Calculations with PBEsol in VASP provided the mean nearest-neighbour distance and formation energy of 10 crystals of space group P4/nmm, which are listed in the table below.

```
crystal      mean nearest-neighbour distance (Å)  formation energy (eV/atom)
LiZrPb2                                   2.9114                      −0.182
TiNbN2                                    2.1038                      −1.582
CeIr2P2                                   2.5078                      −1.083
SrO                                       2.4303                      −2.561
LaPdSb2                                   2.9596                      −0.914
MnCdBi2                                   2.9956                       0.262
SrZn2As2                                  2.6868                      −0.494
SrMnBi2                                   3.0451                      −0.325
SrLi2TaNbO7                               2.0293                      −2.842
MnAlSi                                    2.4278                      −0.356
```

Crystals with a higher formation energy tend to have a larger mean nearest-neighbour distance as well. One counterexample is MnAlSi, whose formation energy of −0.356 eV/atom is higher than that of CeIr2P2 (−1.083 eV/atom). Its mean nearest-neighbour distance of 2.4278 Å is nevertheless smaller than the 2.5078 Å found for CeIr2P2. Of the crystals in the table, 3 contain manganese. Their mean formation energy is −0.140 eV/atom, against −1.380 eV/atom for the others.